Crystals that contain scandium: formation energy, effective electron mass and effective hole mass

For 11 crystals that contain scandium I give here the formation energy, effective electron mass and effective hole mass. The values come from my own calculations with PBEsol, run in Quantum ESPRESSO. I did not calculate the mean atomic mass: it follows from the formula alone.

```
crystal	mean atomic mass (u)	formation energy (eV/atom)	electron mass (mₑ)	hole mass (mₑ)
Sc3GaIn2N6 (Cm)	43.2	-0.986	0.3	0.8
YScAl2N4 (Pmm2)	30.5	-1.495	0.3	0.4
Y2Sc2GaN5 (R3m)	40.7	-1.552	0.3	0.6
Y3Sc2InN6 (P2/m)	46.3	-1.570	0.2	0.5
Sc4Al3N7 (R-3m)	25.6	-1.720	0.3	0.4
ScCuSi2O6 (C2/c)	26.1	-2.592	0.8	2.8
ScAlO3 (cubic perovskite)	24.0	-2.951	0.6	0.6
Sc2AlGaO6 (P-6m2)	28.3	-3.069	0.5	1.1
ScTaO4 (I-4m2)	48.3	-3.263	0.5	1.7
YScTa2O8 (P1)	52.0	-3.278	2.1	1.9
BaSc2HfO6 (I-42m)	50.2	-3.286	0.7	1.1
```

On the whole, the effective hole mass is larger where the effective electron mass is larger. The effective hole mass of YScAl2N4 is smaller than that of Y3Sc2InN6 (0.4 mₑ against 0.5 mₑ), even though YScAl2N4 has the larger effective electron mass (0.3 mₑ against 0.2 mₑ). The 6 crystals that contain oxygen have a mean effective hole mass of 1.5 mₑ. The others average 0.5 mₑ.